The values below were calculated, not measured. They cover minimum optical phonon frequency, density and volume per atom for 20 crystals that contain tin and were obtained with SevenNet-0 in SevenNet 0.13.0.

```json
[
  {"crystal": "SiGeSn2O8 (C2/m)", "min. optical phonon at Γ (cm⁻¹)": 117.11, "density (g/cm³)": 6.0, "volume per atom (Å³)": 10.684},
  {"crystal": "SrAl2SnO6 (R32)", "min. optical phonon at Γ (cm⁻¹)": -214.03, "density (g/cm³)": 5.5, "volume per atom (Å³)": 10.716},
  {"crystal": "WGe2SnO8 (P2/m)", "min. optical phonon at Γ (cm⁻¹)": 93.59, "density (g/cm³)": 7.2, "volume per atom (Å³)": 11.105},
  {"crystal": "HfGe2SnO8 (Cmmm)", "min. optical phonon at Γ (cm⁻¹)": 97.67, "density (g/cm³)": 7.1, "volume per atom (Å³)": 11.165},
  {"crystal": "Si2SnCO8 (C2)", "min. optical phonon at Γ (cm⁻¹)": 88.73, "density (g/cm³)": 3.4, "volume per atom (Å³)": 12.812},
  {"crystal": "InAgSn2O6 (I-42m)", "min. optical phonon at Γ (cm⁻¹)": -201.78, "density (g/cm³)": 7.2, "volume per atom (Å³)": 12.867},
  {"crystal": "SiSnC2 (P-4m2)", "min. optical phonon at Γ (cm⁻¹)": 235.40, "density (g/cm³)": 5.4, "volume per atom (Å³)": 13.211},
  {"crystal": "ScTaSn2O6 (P4/mmm)", "min. optical phonon at Γ (cm⁻¹)": -221.64, "density (g/cm³)": 6.8, "volume per atom (Å³)": 13.628},
  {"crystal": "CaSn2PbO6 (P4/mmm)", "min. optical phonon at Γ (cm⁻¹)": -118.56, "density (g/cm³)": 7.0, "volume per atom (Å³)": 13.710},
  {"crystal": "La2PtSnO6 (R-3)", "min. optical phonon at Γ (cm⁻¹)": -41.52, "density (g/cm³)": 8.2, "volume per atom (Å³)": 13.939},
  {"crystal": "CdW2SnO8 (P2)", "min. optical phonon at Γ (cm⁻¹)": 41.39, "density (g/cm³)": 7.2, "volume per atom (Å³)": 14.042},
  {"crystal": "LaTaSn2O6 (Fm-3m)", "min. optical phonon at Γ (cm⁻¹)": -228.12, "density (g/cm³)": 6.7, "volume per atom (Å³)": 16.257},
  {"crystal": "K2GeSnO4 (C2)", "min. optical phonon at Γ (cm⁻¹)": 49.99, "density (g/cm³)": 3.9, "volume per atom (Å³)": 17.765},
  {"crystal": "CuAg5Sn2 (Pm)", "min. optical phonon at Γ (cm⁻¹)": 51.51, "density (g/cm³)": 9.3, "volume per atom (Å³)": 18.668},
  {"crystal": "SiGe2SnO8 (P3)", "min. optical phonon at Γ (cm⁻¹)": -83.83, "density (g/cm³)": 3.0, "volume per atom (Å³)": 19.070},
  {"crystal": "ScRe6Sn6 (P6/mmm)", "min. optical phonon at Γ (cm⁻¹)": -77.73, "density (g/cm³)": 12.5, "volume per atom (Å³)": 19.224},
  {"crystal": "Sn6O (P-31c)", "min. optical phonon at Γ (cm⁻¹)": -117.37, "density (g/cm³)": 7.4, "volume per atom (Å³)": 23.499},
  {"crystal": "ThSn3 (Cu3Au type)", "min. optical phonon at Γ (cm⁻¹)": 32.23, "density (g/cm³)": 9.1, "volume per atom (Å³)": 26.956},
  {"crystal": "Ge2SnTe3 (I4/mmm)", "min. optical phonon at Γ (cm⁻¹)": -82.06, "density (g/cm³)": 6.2, "volume per atom (Å³)": 28.982},
  {"crystal": "Sn15C (Amm2)", "min. optical phonon at Γ (cm⁻¹)": 11.45, "density (g/cm³)": 5.5, "volume per atom (Å³)": 33.774}
]
```

- Sorting by volume per atom gave no clear order in minimum optical phonon frequency.
- SiGeSn2O8 and SrAl2SnO6 had nearly the same volume per atom (10.684 Å³ and 10.716 Å³) but clearly different minimum optical phonon frequency: 117.11 cm⁻¹ against -214.03 cm⁻¹.
- Of the crystals listed, 3 contain carbon. Their mean minimum optical phonon frequency was 111.86 cm⁻¹, that of the others -53.13 cm⁻¹.

Negative values in the phonon table stood for imaginary frequencies. Where they appeared, the structure was not stable in the form given.